The table contains 11 crystals of three elements. For each crystal it shows the mean nearest-neighbour distance, density of states at the Fermi level and density of states near the Fermi level, calculated with PBEsol in GPAW 26.7.0.

```
crystal	mean nearest-neighbour distance (Å)	DOS at the Fermi level (states/eV per atom)	DOS within 0.2 eV of the Fermi level (states/eV per atom)
YInN2 (P4/mmm)	2.3806	0.02	0.1
HgPb2H6 (I4/mmm)	2.0831	0.20	0.2
SiGeC (P3m1)	2.0136	0.21	0.2
Pt2SiGe (P2_1/m)	2.4448	0.24	0.2
TaNbN2 (P3m1)	1.9676	0.25	0.2
HfTaC2 (R-3m)	2.2478	0.28	0.3
TaNbC2 (R-3m)	2.2179	0.34	0.3
AlCuRh (P3m1)	2.5304	0.45	0.5
MgCuO2 (P-6m2)	2.0115	0.47	0.5
Hg2TeS (R-3m)	2.8298	0.54	0.5
SrRuO3 (cubic perovskite)	2.1151	0.57	0.6
```

The table shows a tendency for the density of states at the Fermi level to increase with the density of states near the Fermi level. Some crystals do not fit this tendency.